**Worked example on crystals of space group Cm that contain sulfur: bulk modulus, Young's modulus and volume per atom**

We calculated the bulk modulus, Young's modulus and volume per atom for 14 crystals of space group Cm that contain sulfur with PET-OMAD-S in UPET. The results are given in the table.

```
crystal        bulk modulus (GPa)  Young's modulus (GPa)  volume per atom (Å³)
Zn5SeS4                     72.83                   83.9                 19.81
LiLu4CuAg2S8                67.12                   64.0                 20.44
KNaAg4S3                    36.80                   33.5                 20.95
Cu2HgSiTeSeS2               64.76                   61.9                 21.57
Mg3Zn2HgSe2S4               58.10                   34.0                 22.87
ZnCd4S5                     62.41                   52.9                 23.52
ZnHg3S4                     60.80                   48.4                 23.62
ZnCd6S7                     61.41                   50.6                 23.86
Mg5HgSe2S4                  52.89                   40.3                 24.09
Zn3CdTeSe2S                 57.79                   61.5                 24.25
MgPb4Se2S3                  48.48                   66.8                 25.18
Mg6Te3Se2S                  40.22                   34.2                 28.84
Hg4TeSe2S                   47.97                   35.0                 29.25
BiSb3Te4S2                  26.19                   38.5                 29.50
```

On the whole, the bulk modulus was lower where the volume per atom was larger. Comparing ZnCd6S7 with KNaAg4S3 gave a counterexample. The volume per atom of ZnCd6S7, 23.86 Å³, was larger than that of KNaAg4S3, 20.95 Å³, whereas its bulk modulus, 61.41 GPa, was higher than the 36.80 GPa found for KNaAg4S3. With a volume per atom of 29.25 Å³, Hg4TeSe2S was close to BiSb3Te4S2 at 29.50 Å³. Their bulk moduli, however, were clearly apart, at 47.97 GPa and 26.19 GPa.